**Table of Young's modulus, volume per atom, elastic constant C11 and Poisson's ratio for crystals of the CsCl type**

Below you'll find 8 crystals of the CsCl type with their Young's modulus, volume per atom, elastic constant C11 and Poisson's ratio. These are calculated values. The method was PBE, run in VASP 6.6.1.

| crystal | Young's modulus (GPa) | volume per atom (Å³) | C11 (GPa) | Poisson's ratio |
|---|---|---|---|---|
| KI | 14 | 41.001 | 31.23 | 0.315 |
| PtGe | 23 | 16.247 | 160.32 | 0.473 |
| LiMg | 42 | 20.154 | 36.33 | 0.229 |
| HfCu | 71 | 16.961 | 144.18 | 0.409 |
| ZnCu | 91 | 13.086 | 122.68 | 0.367 |
| GaCo | 177 | 11.965 | 220.28 | 0.334 |
| AlNi | 187 | 12.111 | 204.85 | 0.304 |
| BeCo | 298 | 8.701 | 313.04 | 0.249 |

Elastic constant C11 and volume per atom mostly move in opposite directions. Where the elastic constant C11 is higher, the volume per atom is usually smaller. Compare PtGe with ZnCu. PtGe has the higher elastic constant C11 of the two, 160.32 GPa against 122.68 GPa. Its volume per atom is still larger, 16.247 Å³ against 13.086 Å³. The volume per atom ranges from 8.701 Å³ for BeCo to 41.001 Å³ for KI.